All values in the table were calculated with r2SCAN in VASP and give the ionisation energy, band gap, surface energy and electron affinity of 14 films with (11-20) faces.

| crystal | crystal structure | film | ionisation energy (eV) | band gap (eV) | surface energy (J/m²) | electron affinity (eV) |
|---|---|---|---|---|---|---|
| MgO(11-20) | wurtzite | 13.2 Å | 5.9 | 3.809 | 1.575 | 2.05 |
| SrBi2O6(11-20) | P-31m | 11.1 Å | 7.2 | 1.289 | 1.066 | 5.96 |
| CaRu2O6(11-20) | P-31m | 10.4 Å | 5.4 | 0.266 | 0.919 | 5.10 |
| CaAgAs(11-20) | P6_3/mmc | 4.4 Å | 4.1 | 0.734 | 0.846 | 3.40 |
| Al3GaP2N2(11-20) | P3m1 | 5.2 Å | 5.6 | 1.663 | 0.845 | 3.95 |
| Al2InP3(11-20) | P3m1 | 4.0 Å | 6.1 | 2.525 | 0.709 | 3.59 |
| TiO2(11-20) | P6_222 | 9.5 Å | 7.6 | 3.389 | 0.702 | 4.18 |
| Al2SbAs(11-20) | R3m | 10.5 Å | 5.2 | 0.833 | 0.666 | 4.39 |
| Al2In3As5(11-20) | R3m | 8.4 Å | 5.3 | 1.493 | 0.613 | 3.85 |
| Al2InAs3(11-20) | P3m1 | 4.1 Å | 5.8 | 2.187 | 0.583 | 3.57 |
| AlGa2Sb3(11-20) | P3m1 | 8.8 Å | 4.9 | 0.908 | 0.582 | 3.95 |
| Al4GaSb5(11-20) | R3m | 4.3 Å | 5.3 | 1.645 | 0.521 | 3.68 |
| InCdSbS(11-20) | R3m | 6.6 Å | 5.3 | 1.435 | 0.372 | 3.89 |
| CdTe(11-20) | wurtzite | 13.8 Å | 5.6 | 1.798 | 0.237 | 3.81 |

Among these crystals, MgO(11-20) has the largest band gap, at 3.809 eV, and CaRu2O6(11-20) the smallest band gap, at 0.266 eV. Crystals with a larger band gap tend to have a higher ionisation energy. Compared with SrBi2O6(11-20), CdTe(11-20) has the larger band gap (1.798 eV against 1.289 eV), yet its ionisation energy is lower, at 5.6 eV against 7.2 eV.